## Distance to the site's neighbours and maximum gap near the Fermi level of point defects in crystals that contain lead, a worked exercise

The table below lists the distance to the site's neighbours and maximum gap near the Fermi level of 6 point defects in crystals that contain lead, all calculated with LDA in SIESTA 5.4.2.

```
crystal	crystal structure	defect	mean distance to neighbours (Å)	max. gap near the Fermi level (eV)
Li2HfPbSe4	Pmm2	Bi-doped, cell of 32 atoms	2.7936	0.52
Pb4Se3S	Pmm2	16.7% I	3.1699	0.20
Cd4PbSe5	Imm2	12.5% Al	2.4041	0.80
PbIF	–	Au-doped, sheet, cell of 24 atoms	2.7852	1.31
Pb5Se2S3	R-3m	20% Ag	2.6983	0.43
MgPbSeS	R3m	25% Cl	2.9148	0.29
```

- The distance to the site's neighbours and the maximum gap near the Fermi level broadly move in opposite directions: the crystals with a larger distance to the site's neighbours are, for the most part, those with a smaller maximum gap near the Fermi level.
- Compare Bi-doped Li2HfPbSe4 with Pb5Se2S3 with 20% Ag: Bi-doped Li2HfPbSe4 has the larger distance to the site's neighbours, 2.7936 Å as against 2.6983 Å, and yet its maximum gap near the Fermi level (0.52 eV) is larger than that of Pb5Se2S3 with 20% Ag (0.43 eV).
- A near match in distance to the site's neighbours between Bi-doped Li2HfPbSe4 and Au-doped PbIF (2.7936 Å against 2.7852 Å) does not carry over to the maximum gap near the Fermi level, which is 0.52 eV for Bi-doped Li2HfPbSe4 and 1.31 eV for Au-doped PbIF.
- Averaged over the 3 crystals that contain sulfur, the maximum gap near the Fermi level comes to 0.31 eV, compared with 0.88 eV for the rest.